The values in this table were calculated, not taken from elsewhere: density and formation energy for 20 crystals of space group C2/m, from PBEsol runs in the unnamed plane-wave code. Unlike the other columns, the mean atomic mass came from the formula alone.

```
crystal	density (g/cm³)	formation energy (eV/atom)	mean atomic mass (u)
Hf6C5	12.78	-0.973	103
Ta8Nb2Ge5	12.47	0.035	133
Ni3Sn2Sb2	8.77	-0.248	94
Mg2CdHg3O6	8.36	-1.298	72
ZrHfCo4Si4	7.86	-0.863	62
ZnSn2Pb3Te6	7.60	-0.284	141
LiNb2AgTe6	7.20	-0.436	107
Ti4Mo3N7	7.17	-1.282	41
Li2GaInO4	5.48	-1.887	33
Ge3Se2S	5.46	-0.248	68
Al4Co3	5.44	-0.441	41
Sc3GaN4	5.03	-1.547	33
VWSn2S8	4.65	-0.539	61
YSc3Al2N6	4.59	-1.626	30
SrZrC4	4.58	0.016	38
Sc4BN5	4.23	-1.276	26
TiCr2S4	4.16	-0.974	40
Ca2Ti3O8	3.70	-3.224	27
TiAl5	3.15	-0.147	30
Mg5SeS4	3.04	-1.444	33
```

In terms of density, Hf6C5 was at the top with 12.78 g/cm³ and Mg5SeS4 at the bottom with 3.04 g/cm³. Crystals with a higher mean atomic mass mostly had a higher density as well. One exception was VWSn2S8: its mean atomic mass was higher than that of Li2GaInO4 (61 u against 33 u), yet its density was lower (4.65 g/cm³ against 5.48 g/cm³). Density is the mean atomic mass over the volume per atom. For VWSn2S8 the volume per atom was 21.68 Å³, against 9.93 Å³ for Li2GaInO4, which was enough to make VWSn2S8 the less dense crystal even with its heavier atoms. Averaged over the 4 crystals that contain sulfur, the density was 4.33 g/cm³. For the others the mean was 6.78 g/cm³.